### Calculated band gaps for crystals that contain molybdenum

Here you find calculated band gaps for 13 crystals that contain molybdenum. The method is rVV10, and the program is Quantum ESPRESSO. Before these calculations, the structures were relaxed with a different method, rev-vdW-DF2. Note the difference: the mean atomic mass is not computed. It is fixed by the formula.

| crystal | structure | mean atomic mass (u) | band gap (eV) |
|---|---|---|---|
| ReMoTe4 | P-6m2 | 132.1 | 0.00 |
| ReMoSe4 | P-6m2 | 99.7 | 0.00 |
| MoTeSe | P-3m1 | 100.8 | 0.37 |
| Mo4Te7Se | P3m1 | 113.0 | 0.40 |
| W2Mo2Te7Se | P3m1 | 127.6 | 0.43 |
| Mo4Te7S | Pm | 109.1 | 0.49 |
| W2Mo2Te5Se3 | P3m1 | 119.5 | 0.51 |
| WMoTe2Se2 | P-6m2 | 115.5 | 0.72 |
| Mo2Se3S | P3m1 | 76.8 | 0.72 |
| MoSeS | P6_3mc | 69.0 | 0.73 |
| Mo2SeS3 | P3m1 | 61.2 | 0.74 |
| MoSe2 | P6_3/mmc | 84.6 | 0.78 |
| MoS2 | P6_3/mmc | 53.4 | 0.82 |

WMoTe2Se2 and MoSeS have almost the same band gap, 0.72 eV and 0.73 eV. Their mean atomic mass differs clearly: 115.5 u for WMoTe2Se2, 69.0 u for MoSeS. Compare the band gap and mean atomic mass columns. Mostly, where the band gap is larger, the mean atomic mass is lower. Take W2Mo2Te5Se3 and ReMoSe4. The band gap of W2Mo2Te5Se3 is larger (0.51 eV vs. 0.00 eV), but its mean atomic mass is higher (119.5 u vs. 99.7 u). This goes against the trend. Group the crystals by whether they contain sulfur. The 5 that do have a mean band gap of 0.70 eV. Those that do not have a mean of 0.40 eV.